We calculated the minimum direct gap and electron affinity of 7 films with (001) faces with HSE06, using Quantum ESPRESSO. The values are collected below. Structure relaxation was done earlier, with PBEsol.

| crystal | crystal structure | film | minimum direct gap (eV) | electron affinity (eV) |
|---|---|---|---|---|
| TiO2(001) | – | 7 Å, Ti at the surface | 3.2 | 3.519 |
| CaS(001) | rock salt | 14.1 Å | 3.5 | 1.982 |
| Si(001) | diamond | 6.8 Å, H-capped | 2.4 | 3.364 |
| CsI3(001) | Pnma | 10.1 Å | 2.7 | 3.758 |
| RbBr(001) | rock salt | 17.0 Å | 5.3 | 1.264 |
| BaCl2(001) | – | 9 Å, Cl at the surface | 6.5 | 1.284 |
| CsCl(001) | rock salt | 10.3 Å | 5.8 | 0.851 |

There is a general tendency for the electron affinity to be smaller in crystals where the minimum direct gap is larger. An exception appears with TiO2(001), whose minimum direct gap of 3.2 eV exceeds that of Si(001) (2.4 eV). Its electron affinity, 3.519 eV, is nevertheless larger than that of Si(001), 3.364 eV. Of all entries, CsI3(001) reaches the largest electron affinity with 3.758 eV, while CsCl(001) stays at 0.851 eV, the smallest value listed.